We calculated outward shift of the neighbours, defect formation energy and maximum shift of a host atom for 18 selenium vacancies in crystals that contain selenium with r2SCAN+D3(BJ), running VASP 6.6.1. The values follow.

| crystal | crystal structure | defect | mean outward shift of neighbours (Å) | defect formation energy (eV) | max. shift of a host atom (Å) |
|---|---|---|---|---|---|
| NbSe2 | P-6m2 | Se vacancy (site 1 of 4), cell of 35 atoms | 0.28 | 2.462 | 0.649 |
| TaMoSe2S2 | R3m | Se vacancy (next to 3 Ta), cell of 23 atoms | 0.17 | 2.400 | 0.407 |
| BiSbTe2Se | R3m | Se vacancy (6-fold site), cell of 29 atoms | -0.13 | 2.272 | 0.360 |
| Hf4TiSe10 | P-3m1 | Se vacancy (site 5 of 5), cell of 44 atoms | 0.30 | 4.107 | 0.325 |
| GaInSe2 | P3m1 | Se vacancy (site 4 of 4), cell of 31 atoms | -0.25 | 2.380 | 0.260 |
| BiSe | P-3m1 | Se vacancy (site 1 of 3), cell of 35 atoms | -0.22 | 2.048 | 0.224 |
| Bi3SbTe4Se2 | R3m | Se vacancy (site 1 of 2), cell of 29 atoms | -0.13 | 1.813 | 0.209 |
| Sb2Se3 | Pnma | Se vacancy (2-fold site), cell of 39 atoms | -0.18 | 1.369 | 0.190 |
| NbW3Se8 | Pmm2 | Se vacancy (site 4 of 4), cell of 23 atoms | -0.12 | 2.678 | 0.155 |
| W2TeSe2S | P3m1 | Se vacancy (site 1 of 2), cell of 23 atoms | -0.11 | 3.197 | 0.140 |
| NbMo3Se8 | P-6m2 | Se vacancy (site 4 of 4), cell of 35 atoms | 0.00 | 3.332 | 0.099 |
| W2Mo2Se7S | P3m1 | Se vacancy (site 4 of 7), cell of 35 atoms | -0.09 | 3.189 | 0.096 |
| WMoSe3S | P3m1 | Se vacancy (site 2 of 3), cell of 23 atoms | -0.08 | 3.155 | 0.095 |
| HfSnSe4 | P-3m1 | Se vacancy (next to 3 Hf), cell of 23 atoms | 0.08 | 4.231 | 0.077 |
| NbMoSe2S2 | P3m1 | Se vacancy (next to 3 Mo), cell of 23 atoms | -0.02 | 3.363 | 0.065 |
| HfSnSe3S | P3m1 | Se vacancy (site 3 of 3), cell of 23 atoms | 0.06 | 4.146 | 0.064 |
| ZrHfTeSe3 | P3m1 | Se vacancy (site 3 of 3), cell of 23 atoms | 0.06 | 4.139 | 0.056 |
| TiMoSe2S2 | P-6m2 | Se vacancy, cell of 23 atoms | -0.04 | 3.250 | 0.044 |

The outward shift of the neighbours is largest for the Se vacancy in Hf4TiSe10 and smallest for the Se vacancy in GaInSe2. Crystals with a larger outward shift of the neighbours mostly have a higher defect formation energy as well. The Se vacancy in NbSe2 and the Se vacancy in NbMoSe2S2 go against this tendency. The outward shift of the neighbours of the Se vacancy in NbSe2 is 0.28 Å and that of the Se vacancy in NbMoSe2S2 is -0.02 Å, but the defect formation energy of the Se vacancy in NbSe2, 2.462 eV, is lower than that of the Se vacancy in NbMoSe2S2, 3.363 eV. Defect energies are for neutral defects, with atoms exchanged with the pure elements.